**Calculated density, formation energy and volume per atom of crystals that contain oxygen**

The table lists the calculated density, formation energy and volume per atom of 18 crystals that contain oxygen. All values were obtained with PBEsol+D3 in GPAW 26.7.0.

| crystal | density (g/cm³) | formation energy (eV/atom) | volume per atom (Å³) |
|---|---|---|---|
| LiS2ClO2 (Imm2) | 1.9 | 0.094 | 19.8 |
| SO3 (R-3c) | 4.3 | -0.510 | 7.7 |
| TlO (I4/mmm) | 9.3 | -0.718 | 19.6 |
| TeSO6 (R-3) | 5.6 | -0.782 | 9.4 |
| TeO3 (R-3c) | 6.4 | -1.018 | 11.3 |
| Ba3GeO (Pm-3m) | 5.6 | -1.362 | 29.8 |
| Ba3PbO (Pm-3m) | 6.7 | -1.471 | 31.5 |
| ZnO (zinc blende) | 5.8 | -1.471 | 11.7 |
| Ba3SnO (Pm-3m) | 5.8 | -1.504 | 31.2 |
| GaO (I4/mmm) | 5.1 | -1.603 | 13.8 |
| In2O3 (R-3c) | 7.3 | -1.693 | 12.6 |
| Ca6GeSnO2 (Fm-3m) | 3.7 | -1.704 | 20.7 |
| Na2GeO3 (Cmc2_1) | 3.4 | -1.852 | 13.8 |
| AlIn3O6 (R3) | 6.8 | -2.019 | 11.4 |
| AlO (I4/mmm) | 2.8 | -2.356 | 12.8 |
| CaSnO3 (R-3) | 5.2 | -2.413 | 13.2 |
| Al3InO6 (R3) | 5.1 | -2.729 | 9.4 |
| Al2O3 (R-3c) | 4.0 | -3.135 | 8.6 |

A systematic dependence of the volume per atom on the formation energy cannot be identified from these data. When the crystals are divided according to whether they contain barium, the mean volume per atom is 30.8 Å³ for the 3 that do and 13.1 Å³ for those that do not. A monotonic increase of the volume per atom is found down the group in the series Ba3GeO 29.8 Å³, Ba3SnO 31.2 Å³, Ba3PbO 31.5 Å³.